## Computed values: minimum direct gaps of crystals that contain antimony

The table covers 10 crystals that contain antimony. Its columns give the minimum direct gaps, computed with revPBE+D3(BJ) in Quantum ESPRESSO 7.5. Before these calculations, each crystal structure had been relaxed with PBE+D3(BJ). Unlike the other values, the mean atomic mass is simply worked out from the formula.

| crystal | minimum direct gap (eV) | mean atomic mass (u) |
|---|---|---|
| AgSbH4O4 (P2/m) | 1.28 | 30 |
| Sb2O3 (Fdd2) | 2.93 | 58 |
| InSbS3 (R3m) | 0.85 | 67 |
| BiSb3S6 (R3m) | 0.33 | 77 |
| BiSbS3 (R3m) | 0.44 | 85 |
| SbSI (P2_1/m) | 1.56 | 94 |
| Bi3SbS6 (R3m) | 0.50 | 94 |
| InSbSe3 (R3m) | 0.52 | 95 |
| Sb2Se3 (Pnnm) | 0.32 | 96 |
| Bi3SbTe6 (R3m) | 0.19 | 151 |

- Of all the crystals here, Sb2O3 has the largest minimum direct gap: 2.93 eV. At the other end sits Bi3SbTe6, with 0.19 eV.
- On the whole, a crystal with a higher mean atomic mass has a smaller minimum direct gap. This is a tendency, not a law.
- InSbSe3 and BiSb3S6 break the pattern. With 95 u against 77 u, InSbSe3 has the higher mean atomic mass. Its minimum direct gap of 0.52 eV is larger than the 0.33 eV of BiSb3S6.
- Split the table in two. The 4 crystals that contain bismuth have a mean minimum direct gap of 0.36 eV. The others have a mean of 1.24 eV.